Computed maximum atomic spin moments for crystals of space group Cmc2_1

For 11 crystals of space group Cmc2_1 I computed the maximum atomic spin moments with r2SCAN. The calculations were carried out in VASP, and the table summarizes the results. The structures used here had been relaxed with PBE+U in advance. The mean atomic mass is given for reference and comes from the chemical formula, not from any calculation.

| crystal | max. spin moment of an atom (μB) | mean atomic mass (u) |
|---|---|---|
| Ca2MgV2O7 | 0.9 | 26.53 |
| Ni2Sb3O7 | 1.6 | 49.55 |
| Y3VO6 | 1.8 | 41.37 |
| KCo4SbO7 | 2.6 | 39.12 |
| SrCo4BiO7 | 2.6 | 49.56 |
| Y3CoO6 | 2.9 | 42.16 |
| BaTa2Cr2O9 | 2.9 | 53.37 |
| Mn3Al2InO9 | 3.6 | 31.84 |
| Fe2IrSbO6 | 3.8 | 52.17 |
| Cd2FeAsO6 | 4.0 | 45.16 |
| Cd2FePO6 | 4.0 | 40.76 |

Knowing the maximum atomic spin moment of a crystal here gives no clear indication of its mean atomic mass. Of the crystals in the table, 3 contain iron. Their maximum atomic spin moment averages 3.9 μB, against 2.4 μB for all others.